The table below lists the density of states near the Fermi level and distance to the site's neighbours of 11 mercury-doped crystals, all calculated with PBEsol in Quantum ESPRESSO 7.5.

```json
[
  {"crystal": "LaTl3", "crystal structure": "Cu3Au type", "defect": "Hg-doped, cell of 32 atoms", "DOS within 0.4 eV of the Fermi level (states/eV per atom)": 0.444, "mean distance to neighbours (Å)": 3.3628},
  {"crystal": "LaIn5Rh", "crystal structure": "P4/mmm", "defect": "Hg-doped, cell of 28 atoms", "DOS within 0.4 eV of the Fermi level (states/eV per atom)": 0.356, "mean distance to neighbours (Å)": 3.2785},
  {"crystal": "YZn", "crystal structure": "CsCl type", "defect": "Hg-doped, cell of 32 atoms", "DOS within 0.4 eV of the Fermi level (states/eV per atom)": 0.901, "mean distance to neighbours (Å)": 3.1126},
  {"crystal": "Nb3In", "crystal structure": "Pm-3n", "defect": "Hg-doped, cell of 32 atoms", "DOS within 0.4 eV of the Fermi level (states/eV per atom)": 1.291, "mean distance to neighbours (Å)": 2.9373},
  {"crystal": "In2Au", "crystal structure": "antifluorite", "defect": "Hg-doped, cell of 24 atoms", "DOS within 0.4 eV of the Fermi level (states/eV per atom)": 0.323, "mean distance to neighbours (Å)": 2.9207},
  {"crystal": "MgCuSb", "crystal structure": "half-Heusler", "defect": "Hg-doped, cell of 24 atoms", "DOS within 0.4 eV of the Fermi level (states/eV per atom)": 0.171, "mean distance to neighbours (Å)": 2.8324},
  {"crystal": "AuPd", "crystal structure": "R-3m", "defect": "Hg-doped, cell of 32 atoms", "DOS within 0.4 eV of the Fermi level (states/eV per atom)": 0.689, "mean distance to neighbours (Å)": 2.8308},
  {"crystal": "Al5Rh4Ir", "crystal structure": "P4/m", "defect": "Hg-doped, cell of 30 atoms", "DOS within 0.4 eV of the Fermi level (states/eV per atom)": 0.253, "mean distance to neighbours (Å)": 2.6796},
  {"crystal": "GaIn2SbAs2", "crystal structure": "P3m1", "defect": "Hg-doped, cell of 24 atoms", "DOS within 0.4 eV of the Fermi level (states/eV per atom)": 0.142, "mean distance to neighbours (Å)": 2.6473},
  {"crystal": "CdO", "crystal structure": "rock salt", "defect": "Hg-doped, cell of 32 atoms", "DOS within 0.4 eV of the Fermi level (states/eV per atom)": 0.211, "mean distance to neighbours (Å)": 2.4048},
  {"crystal": "AlGa3PN3", "crystal structure": "P3m1", "defect": "Hg-doped, cell of 32 atoms", "DOS within 0.4 eV of the Fermi level (states/eV per atom)": 0.068, "mean distance to neighbours (Å)": 2.2470}
]
```

As a rough rule in this table, the distance to the site's neighbours is larger for crystals whose density of states near the Fermi level is higher, although not every pair follows it. This does not hold for Hg-doped Nb3In and Hg-doped LaTl3: the density of states near the Fermi level of Hg-doped Nb3In is higher (1.291 states/eV per atom compared with 0.444 states/eV per atom), but its distance to the site's neighbours is smaller, 2.9373 Å against 3.3628 Å. Likewise, the density of states near the Fermi level of Hg-doped AuPd is higher than that of Hg-doped LaIn5Rh (0.689 states/eV per atom compared with 0.356 states/eV per atom), although its distance to the site's neighbours (2.8308 Å) is smaller than the 3.2785 Å found for Hg-doped LaIn5Rh. The distance to the site's neighbours spans from 2.2470 Å for Hg-doped AlGa3PN3 up to 3.3628 Å for Hg-doped LaTl3.